## Crystals of two elements: calculated band gaps

For 12 crystals of two elements we calculated the band gaps with r2SCANh, using the unnamed code, and the results are collected in the table below. Unlike the other columns, the mean atomic mass comes straight from the chemical formula and was not calculated.

```
crystal,structure,band gap (eV),mean atomic mass (u)
NaCl,rock salt,6.7,29
MgH2,rutile,5.3,9
MgS,wurtzite,4.7,28
MgS,rock salt,4.1,28
BeSe,zinc blende,3.6,44
SrO,zinc blende,3.6,52
TlCl,CsCl type,3.0,120
GaP,zinc blende,2.3,50
BAs,zinc blende,1.9,43
MgI2,fluorite,1.8,93
PbSe,zinc blende,1.2,143
InN,zinc blende,0.4,64
```

As a rule, though not in every case, the crystals with a higher mean atomic mass are those with a smaller band gap. SrO and BAs go against this tendency: with a mean atomic mass of 52 u, SrO exceeds BAs (43 u) in this respect, yet its band gap, 3.6 eV, is larger than that of BAs, 1.9 eV. At one end of the range sits NaCl, whose band gap is 6.7 eV, and at the other end sits InN, with 0.4 eV.